For 7 crystals of space group Immm, the bulk modulus, formation energy, lattice parameter b and volume per atom were calculated with LDA, using CP2K. The values are collected below.

```
crystal    bulk modulus (GPa)  formation energy (eV/atom)  b (Å)  volume per atom (Å³)
Ge3Se2S                 71.65                       -0.25   5.45                  20.2
Sn3Se2S                 60.77                       -0.41   5.84                  24.8
Cd3Se2S                 78.73                       -0.49   5.54                  21.1
Pb3Se2S                 60.94                       -0.54   5.94                  26.2
Sc2AlN3                233.32                       -2.06   4.38                  10.0
SiGeSn2O8              231.80                       -2.11   6.27                  10.0
YSc2N3                 204.61                       -2.27   4.59                  11.9
```

On the whole, the bulk modulus falls as the volume per atom rises: where the volume per atom is larger, the bulk modulus tends to be lower. One case against the tendency: Cd3Se2S has a volume per atom of 21.1 Å³ and Ge3Se2S one of 20.2 Å³, but the bulk modulus of Cd3Se2S (78.73 GPa) is higher than that of Ge3Se2S (71.65 GPa). The series Ge3Se2S 71.65 GPa, Sn3Se2S 60.77 GPa, Pb3Se2S 60.94 GPa differs in one element only, taken from successive rows of one group. The bulk modulus shows no steady trend. Split by whether they contain sulfur, the crystals give mean bulk moduli of 68.02 GPa (the 4 that do) and 223.24 GPa (the rest). Of the crystals in the table, Sc2AlN3 has the highest bulk modulus, 233.32 GPa, and Sn3Se2S the lowest, 60.77 GPa.